## Calculated lattice parameter a, bulk modulus and transverse speed of sound of crystals of space group P3m1 that contain arsenic

The lattice parameter a, bulk modulus and transverse speed of sound in this table were calculated for 15 crystals of space group P3m1 that contain arsenic with LDA. The calculations were run in CP2K 2026.2.

| crystal | a (Å) | bulk modulus (GPa) | transverse speed of sound (km/s) |
|---|---|---|---|
| AlGa2As2N | 3.682 | 92.46 | 2.9 |
| Ga3AsP2 | 3.871 | 84.16 | 3.4 |
| Al3AsP2 | 3.886 | 83.64 | 4.0 |
| Al2GaAs2P | 3.932 | 78.78 | 3.4 |
| Al3Ga3SbAs5 | 4.035 | 69.42 | 2.9 |
| Al3SbAsP | 4.041 | 70.23 | 3.3 |
| AlIn2AsP2 | 4.075 | 71.41 | 2.8 |
| GaIn2AsP2 | 4.078 | 70.93 | 2.7 |
| Ga3SbAs2 | 4.083 | 65.67 | 2.6 |
| AlGa2SbAs2 | 4.086 | 65.93 | 2.8 |
| InSbAsN | 4.098 | 75.63 | 1.9 |
| GaIn2As3 | 4.176 | 62.52 | 2.4 |
| AlIn2As3 | 4.177 | 63.79 | 2.5 |
| In3AsP2 | 4.177 | 66.63 | 2.5 |
| Al3Sb2As | 4.208 | 60.85 | 2.9 |

AlGa2As2N shows the highest bulk modulus in the table (92.46 GPa), while the lowest belongs to Al3Sb2As (60.85 GPa). Where the bulk modulus is higher, the lattice parameter a is mostly smaller. For InSbAsN (bulk modulus 75.63 GPa, lattice parameter a 4.098 Å) and Al3Ga3SbAs5 (bulk modulus 69.42 GPa, lattice parameter a 4.035 Å), the tendency fails: the higher bulk modulus belongs to InSbAsN, yet its lattice parameter a is larger. The bulk modulus shows no steady rise or fall along Al3AsP2 83.64 GPa, Ga3AsP2 84.16 GPa, In3AsP2 66.63 GPa, although only one element changes, moving down its group.